## Calculated maximum zone-centre phonon frequency without LO shift, volume per atom and isotopically pure lattice thermal conductivity at 300 K of crystals of three elements

Using VASP with r2SCAN, I calculated the maximum zone-centre phonon frequency without LO shift, volume per atom and isotopically pure lattice thermal conductivity at 300 K of 8 crystals of three elements, and these are the values.

```
crystal                max. phonon at Γ, no LO shift (cm⁻¹)  volume per atom (Å³)  lattice thermal conductivity at 300 K, single isotopes (W/(m K))
Si7PbC8 (F-43m)                                      827.31                 11.18                                                             126.6
Al5GaAs6 (P-4m2)                                     396.65                 22.85                                                              50.0
GaAlSb2 (R3m)                                        321.76                 29.23                                                              42.3
Al2GaN3 (P4/nmm)                                     830.32                  8.63                                                              22.2
Ga3InSb4 (P-43m)                                     209.33                 30.40                                                              18.8
Mg2TeSe (P3m1)                                       296.04                 29.79                                                              13.2
NbRhPb (half-Heusler)                                206.48                 20.38                                                              12.3
In3BiP2 (I-4m2)                                      298.32                 29.52                                                               6.4
```

The highest isotopically pure lattice thermal conductivity at 300 K I found is that of Si7PbC8 (126.6 W/(m K)). The lowest isotopically pure lattice thermal conductivity at 300 K is that of In3BiP2 (6.4 W/(m K)). Most crystals with a higher maximum zone-centre phonon frequency without LO shift also have a higher isotopically pure lattice thermal conductivity at 300 K. One exception is Al2GaN3: its maximum zone-centre phonon frequency without LO shift is higher than that of Al5GaAs6 (830.32 cm⁻¹ against 396.65 cm⁻¹), yet its isotopically pure lattice thermal conductivity at 300 K is lower (22.2 W/(m K) against 50.0 W/(m K)). Si7PbC8 and Al2GaN3 are almost equal in maximum zone-centre phonon frequency without LO shift, at 827.31 cm⁻¹ and 830.32 cm⁻¹. Their isotopically pure lattice thermal conductivities at 300 K, 126.6 W/(m K) and 22.2 W/(m K), are clearly apart.